## Density and lattice parameter a of crystals of space group P4mm that contain nitrogen

Using Quantum ESPRESSO 7.5 with PBEsol, we computed the density and lattice parameter a of 9 crystals of space group P4mm that contain nitrogen. The results are listed in the table. The mean atomic mass in the table was not a result of the calculations but followed directly from the formula of each crystal. It should be kept in mind that calculations of this kind cannot tell whether every one of these crystals can be made. Some have only been proposed on paper.

```
crystal    density (g/cm³)   a (Å)  mean atomic mass (u)
ZrNbCN                 7.6  3.1896                    53
HfWMo2N2              13.1  3.0865                    97
Ta3V3N4               11.6  3.0003                    75
Li2PbBiN               7.8  3.3359                    89
Sc2GaInN4              6.1  3.1772                    41
BaNbNO2                6.5  4.0395                    55
SrNbNO2                5.5  3.9364                    45
CrAlW2N2              11.8  2.8882                    79
CaNbNO2                4.4  3.8142                    36
```

BaNbNO2 came out with the largest lattice parameter a, 4.0395 Å, and CrAlW2N2 with the smallest lattice parameter a, 2.8882 Å. I found that a larger lattice parameter a usually went together with a lower density. An exception to this was Li2PbBiN: its lattice parameter a (3.3359 Å) was larger than that of Sc2GaInN4 (3.1772 Å), but its density (7.8 g/cm³) was higher than that of Sc2GaInN4 (6.1 g/cm³). Another exception was BaNbNO2 compared with CaNbNO2. With 4.0395 Å, BaNbNO2 had the larger lattice parameter a (against 3.8142 Å for CaNbNO2), yet we obtained a higher density for BaNbNO2, 6.5 g/cm³ against 4.4 g/cm³. For the 3 crystals that contain oxygen, the mean lattice parameter a came to 3.9300 Å, compared with 3.1130 Å for all the others. In the series CaNbNO2 3.8142 Å, SrNbNO2 3.9364 Å, BaNbNO2 4.0395 Å, only one element changed, moving down a group of the periodic table, and the lattice parameter a increased at every step.